Each row holds one of 8 crystals of space group I4/m that contain oxygen, together with its band gap and formation energy. The values come from LDA calculations run in GPAW.

| crystal | band gap (eV) | formation energy (eV/atom) |
|---|---|---|
| Sr4CaO5 | 3.23 | −3.098 |
| Sr2ZrSnS2O4 | 2.75 | −2.484 |
| HfTiPb2O6 | 2.03 | −2.713 |
| TaPb2BiO6 | 1.15 | −1.972 |
| AlFeBi2O6 | 0.00 | −1.890 |
| MnAlBi2O6 | 0.00 | −1.957 |
| Sr2ZrNbS2O4 | 0.00 | −2.787 |
| Sr2HfNbO6 | 0.00 | −3.459 |

The highest formation energy in the table belongs to AlFeBi2O6, at −1.890 eV/atom, and the lowest to Sr2HfNbO6, at −3.459 eV/atom. As far as this table goes, formation energy does not follow band gap in any clear way. For the crystals that contain bismuth, 3 in number, the mean formation energy is −1.940 eV/atom. The rest come to −2.908 eV/atom.